Point defects in crystals that contain tantalum: outward shift of the neighbours and density of states near the Fermi level

We ran PBE+D3(BJ) calculations in VASP for 12 point defects in crystals that contain tantalum. The table shows the resulting outward shift of the neighbours and density of states near the Fermi level.

\begin{tabular}{lrrrr}
\hline
crystal & crystal structure & defect & mean outward shift of neighbours (Å) & DOS within 0.4 eV of the Fermi level (states/eV per atom) \\
\hline
TaW2MoSe8 & Pmm2 & Se-on-W antisite (site 1 of 2), cell of 24 atoms & 0.12 & 0.260 \\
TaWSe2S2 & P3m1 & Se-on-Ta antisite, cell of 24 atoms & 0.12 & 0.185 \\
TaWSe3S & P3m1 & Se-on-W antisite, cell of 24 atoms & 0.11 & 0.500 \\
ZrHfTa2S8 & P2/m & Zr-on-Ta antisite (site 2 of 2), cell of 24 atoms & 0.06 & 0.301 \\
TaW2MoS8 & P3m1 & S-on-W antisite (site 2 of 2), cell of 36 atoms & 0.05 & 0.240 \\
Ta2W2SeS7 & P3m1 & Se-on-S antisite (site 7 of 7), cell of 36 atoms & 0.04 & 0.325 \\
TaMoS4 & P-6m2 & Ta vacancy, cell of 23 atoms & 0.02 & 0.283 \\
TaWTeSe3 & P3m1 & W vacancy, cell of 23 atoms & 0.02 & 0.803 \\
TiTaSnS6 & P3m1 & Ti vacancy, cell of 35 atoms & 0.01 & 0.394 \\
TaNbS4 & P6\_3/mmc & Ta vacancy, cell of 35 atoms & 0.00 & 0.522 \\
TaTe2 & C2/m & Te vacancy (site 1 of 3), cell of 26 atoms & -0.02 & 0.431 \\
TaSbSe2S2 & P-6m2 & S-on-Se antisite, cell of 24 atoms & -0.08 & 0.531 \\
\hline
\end{tabular}

The 6 crystals that contain tungsten have a mean outward shift of the neighbours of 0.08 Å. For the others, the mean is 0.00 Å. A larger outward shift of the neighbours tends to go with a lower density of states near the Fermi level. Not all crystals follow this. The Se-on-W antisite in TaWSe3S has a larger outward shift of the neighbours than the Ta vacancy in TaMoS4, 0.11 Å against 0.02 Å. Its density of states near the Fermi level, 0.500 states/eV per atom, is still higher than the 0.283 states/eV per atom of the Ta vacancy in TaMoS4.